## Exercise: maximum zone-centre phonon frequency without LO shift and volume per atom for crystals that contain arsenic

This exercise uses 9 crystals that contain arsenic. Their maximum zone-centre phonon frequency without LO shift and volume per atom come from calculations with PBEsol in VASP.

```
crystal         structure  max. phonon at Γ, no LO shift (cm⁻¹)  volume per atom (Å³)
Sc3AgAs2Se2         P-4m2                                280.44                 27.07
Ga2InSbAs2           P3m1                                244.73                 26.53
InAsO4               Cmmm                                769.59                 11.15
Ga2AsN               P3m1                                549.43                 16.63
ScPdAs       half-Heusler                                235.16                 18.51
Nb3AsP2                Cc                                399.32                 16.06
GaIn4As4P            Imm2                                309.91                 26.49
AlGa3Sb2As2            Cm                                351.64                 25.70
Al3Ga3AsN5           P3m1                                733.52                 12.44
```

InAsO4 has the highest maximum zone-centre phonon frequency without LO shift in the table, 769.59 cm⁻¹. The lowest maximum zone-centre phonon frequency without LO shift belongs to ScPdAs, with 235.16 cm⁻¹. There is a trend. A larger volume per atom tends to go with a lower maximum zone-centre phonon frequency without LO shift. Sc3AgAs2Se2 has a larger volume per atom than ScPdAs (27.07 Å³ against 18.51 Å³). Yet its maximum zone-centre phonon frequency without LO shift is higher: 280.44 cm⁻¹ against 235.16 cm⁻¹.